### Table of distance to the site's neighbours, change in volume per atom and gap between filled and empty levels: point defects in crystals that contain titanium

The table below lists the distance to the site's neighbours, change in volume per atom and gap between filled and empty levels of 9 point defects in crystals that contain titanium. I calculated all values with PBEsol in Quantum ESPRESSO.

| crystal | crystal structure | defect | mean distance to neighbours (Å) | change in volume (%) | gap between filled and empty levels (eV) |
|---|---|---|---|---|---|
| HfTiO4 | P2_12_12 | 12.5% F | 2.1879 | 2.80 | 0.00 |
| SrTiO3 | P4/mmm | 5.56% N, +1% biaxial strain in the (001) plane | 1.9452 | 0.59 | 0.24 |
| BaSrTi2O6 | Pmm2 | N-doped, cell of 30 atoms | 2.0294 | 1.00 | 0.17 |
| Sc2Ti2O7 | C2/m | 16.7% Pb | 2.3283 | 2.45 | 0.09 |
| TiSi3O8 | P2/m | 12.5% N | 1.8236 | 1.75 | 0.17 |
| BaTiO3 | R3m | V-doped, +1% biaxial strain in the (0001) plane, cell of 35 atoms | 1.8565 | -0.47 | 0.10 |
| TiSi2GeO8 | Immm | F-doped, cell of 36 atoms | 2.0311 | 0.80 | 0.00 |
| ZrHfTi2O8 | Imm2 | Bi-doped, cell of 36 atoms | 2.1947 | 3.46 | 0.00 |
| Mg2TiO4 | Imma | N-doped, cell of 28 atoms | 2.0742 | 1.02 | 0.08 |

The distance to the site's neighbours and the gap between filled and empty levels tend to move in opposite directions: where the distance to the site's neighbours is larger, the gap between filled and empty levels is mostly smaller. I note an exception in Sc2Ti2O7 with 16.7% Pb and F-doped TiSi2GeO8: Sc2Ti2O7 with 16.7% Pb has the larger distance to the site's neighbours (2.3283 Å, against 2.0311 Å for F-doped TiSi2GeO8), while its gap between filled and empty levels of 0.09 eV is larger than the 0.00 eV of F-doped TiSi2GeO8. The distance to the site's neighbours is nearly the same for N-doped BaSrTi2O6 and F-doped TiSi2GeO8 (2.0294 Å and 2.0311 Å), yet their gaps between filled and empty levels differ clearly: 0.17 eV and 0.00 eV.